# Worked example with films that contain iron: net spin moment per atom and work function

The table below lists the net spin moment per atom and work function of 16 films that contain iron, all calculated with WC in SIESTA. For the geometry, the structures were taken as relaxed earlier with PBEsol.

| crystal | crystal structure | film | net moment per atom (μB) | work function (eV) |
|---|---|---|---|---|
| Fe5Co4Ni(110) | P4/mmm | 5.9 Å | 2.19 | 4.668 |
| FeBi2(101) | I4/mcm | 10.9 Å | 0.81 | 3.932 |
| Fe3Si(110) | Fm-3m | 7.8 Å | 1.50 | 4.653 |
| Fe2MoB4(001) | Immm | 6.3 Å | 0.48 | 4.325 |
| Fe2O3(0001) | R-3c | 6.6 Å | 0.93 | 3.822 |
| Fe3NiP2(100) | Pmn2_1 | 5.3 Å | 0.89 | 4.544 |
| FeNi2(110) | I4/mmm | 3.5 Å | 1.45 | 4.570 |
| Fe3Pt(111) | Cu3Au type | 4.2 Å | 2.29 | 4.730 |
| FePt(110) | P4/mmm | 7.6 Å | 1.71 | 4.861 |
| Fe2NiPt(110) | Pmmm | 8.5 Å | 1.69 | 5.006 |
| Fe3Sn(0001) | P6_3/mmc | 6.4 Å | 1.73 | 4.447 |
| FeCoNi(100) | I4mm | 4.9 Å | 1.71 | 4.080 |
| V2FeRu(110) | P4/mmm | 4.1 Å | 0.02 | 4.351 |
| Fe2Ni3Pt(110) | P4/mmm | 7.3 Å | 1.32 | 4.543 |
| Fe2PdPt(110) | Pmmm | 4.3 Å | 1.75 | 4.868 |
| Al3Fe2(001) | I4/mmm | 14.2 Å | 0.00 | 3.085 |

The largest work function belongs to Fe2NiPt(110), at 5.006 eV. At the other end sits Al3Fe2(001), whose work function of 3.085 eV is the smallest in the table. As a general pattern, the work function tends to be larger where the net spin moment per atom is larger. Some crystals may not follow it. Looking closely, FeCoNi(100) and Fe3NiP2(100) do not fit the pattern. The net spin moment per atom is 1.71 μB for FeCoNi(100) and 0.89 μB for Fe3NiP2(100), while the work function is 4.080 eV for FeCoNi(100) and 4.544 eV for Fe3NiP2(100), so the work function of FeCoNi(100) is smaller.